Crystals that contain tantalum: shear modulus, volume per atom and bulk modulus

Listed below are the shear modulus, volume per atom and bulk modulus of 19 crystals that contain tantalum. All values were obtained from calculations with PET-OMat-S in UPET.

| crystal | shear modulus (GPa) | volume per atom (Å³) | bulk modulus (GPa) |
|---|---|---|---|
| TaMoCN (Pmm2) | 225.6 | 10.7 | 344.1 |
| TaNbN2 (Fdd2) | 220.3 | 11.0 | 332.0 |
| TaN (P6_3/mmc) | 208.3 | 10.9 | 337.2 |
| Ta2WCN2 (P-6m2) | 192.5 | 10.9 | 333.1 |
| Ta2NbC3 (I4/mmm) | 175.4 | 11.3 | 304.0 |
| Zr2TaNbC2N2 (Pm) | 147.8 | 11.8 | 256.4 |
| TaNb3B4 (Pm-3m) | 131.5 | 12.3 | 228.2 |
| TaSi2 (Fddd) | 122.6 | 14.7 | 179.1 |
| TaWMoC2 (R3m) | 119.5 | 12.1 | 279.8 |
| ZrTa3Si4 (Pm) | 101.9 | 15.9 | 185.9 |
| HfTaCo4Si4 (Cmmm) | 93.9 | 13.1 | 194.5 |
| Ti2TaAl11Ni2 (P4mm) | 66.7 | 15.0 | 113.5 |
| TaVIr (Pnma) | 58.6 | 15.9 | 221.6 |
| Ti3TaC4 (P-43m) | 54.5 | 13.5 | 167.4 |
| TaNb3N4 (Pm) | 51.1 | 13.3 | 209.7 |
| Ti2TaNbSi2Ge2 (Pmm2) | 43.3 | 16.0 | 143.1 |
| Ta3Nb3P5C (R32) | 18.3 | 18.6 | 145.1 |
| TaNbTe8 (P422) | 11.7 | 30.0 | 27.4 |
| TaAg3Te2S2 (Cmm2) | 11.2 | 30.9 | 21.0 |

Of the crystals listed, TaAg3Te2S2 has the largest volume per atom, at 30.9 Å³, and TaMoCN the smallest, at 10.7 Å³. A higher bulk modulus tends to go with a smaller volume per atom in this table.

TaVIr and Ti3TaC4 run against this tendency. Although TaVIr has the higher bulk modulus (221.6 GPa, compared with 167.4 GPa for Ti3TaC4), its volume per atom of 15.9 Å³ is larger than the 13.5 Å³ of Ti3TaC4. A mean volume per atom of 11.4 Å³ is found for the 6 crystals that contain nitrogen, compared with 16.9 Å³ for the rest.